### Crystals of space group P3m1: calculated formation energy, density and basal-plane phonon-limited hole mobility at 300 K

For 10 crystals of space group P3m1, the formation energy, density and basal-plane phonon-limited hole mobility at 300 K were calculated with r2SCAN using VASP 6.6.1, and the results are given below. For the mobility, the bands were fitted to HSE06 in VASP, and the electron–phonon couplings come from a GGA in Quantum ESPRESSO.

| crystal | formation energy (eV/atom) | density (g/cm³) | basal-plane phonon-limited hole mobility at 300 K (cm²/(V s)) |
|---|---|---|---|
| AlIn2Sb3 | -0.233 | 5.2 | 1189.2 |
| Al2BAs3 | -0.247 | 4.0 | 599.7 |
| AlIn2As3 | -0.449 | 5.0 | 541.5 |
| AlGa2As3 | -0.515 | 4.7 | 330.7 |
| MgSnPbS3 | -0.852 | 5.4 | 184.9 |
| TiSi2C3 | -0.267 | 3.4 | 126.8 |
| Zn2BeSeS2 | -0.944 | 4.1 | 100.3 |
| Zn2CdSeS2 | -0.832 | 4.8 | 66.7 |
| Sc2AlInN4 | -1.330 | 4.4 | 31.3 |
| Y2AlInN4 | -1.180 | 5.0 | 26.6 |

- The basal-plane phonon-limited hole mobility at 300 K ranges from 26.6 cm²/(V s) for Y2AlInN4 to 1189.2 cm²/(V s) for AlIn2Sb3.
- Where the formation energy is higher, the basal-plane phonon-limited hole mobility at 300 K is usually higher too.
- Compare TiSi2C3 and AlGa2As3: the formation energy is -0.267 eV/atom for TiSi2C3 and -0.515 eV/atom for AlGa2As3, yet the basal-plane phonon-limited hole mobility at 300 K of TiSi2C3, 126.8 cm²/(V s), is lower than that of AlGa2As3, 330.7 cm²/(V s).